**Calculated density of states near the Fermi level, Fermi velocity, transverse speed of sound and mean nearest-neighbour distance of crystals of space group Pmmm**

The following values of the density of states near the Fermi level, Fermi velocity, transverse speed of sound and mean nearest-neighbour distance refer to 8 crystals of space group Pmmm and were obtained from PBE calculations performed with CP2K.

| crystal | DOS within 0.2 eV of the Fermi level (states/eV per atom) | mean Fermi velocity (×10⁵ m/s) | transverse speed of sound (km/s) | mean nearest-neighbour distance (Å) |
|---|---|---|---|---|
| TaNbMo2 | 0.67 | 6.671 | 2.558 | 2.776 |
| ZrTaGe2 | 0.51 | 5.880 | 2.502 | 2.717 |
| TaVSi2 | 0.59 | 5.339 | 3.170 | 2.548 |
| AlCuIr | 0.37 | 7.909 | 2.483 | 2.521 |
| VWSi2 | 0.68 | 5.127 | 3.152 | 2.521 |
| VMoSi2 | 0.72 | 4.860 | 3.637 | 2.518 |
| AlCuRh | 0.40 | 6.966 | 2.686 | 2.507 |
| AlCoCu | 0.62 | 4.482 | 3.228 | 2.402 |

At the upper end of the transverse speed of sound values stands VMoSi2, with 3.637 km/s. At the lower end stands AlCuIr, with 2.483 km/s. Taken as a whole, the data suggest that a higher Fermi velocity is usually accompanied by a lower transverse speed of sound. One departure from this pattern concerns AlCuRh and ZrTaGe2. The Fermi velocity of AlCuRh is higher (6.966 ×10⁵ m/s against 5.880 ×10⁵ m/s), while its transverse speed of sound is higher (2.686 km/s against 2.502 km/s). Averaged over the 3 crystals that contain vanadium, the transverse speed of sound is 3.320 km/s. For the others it is 2.691 km/s.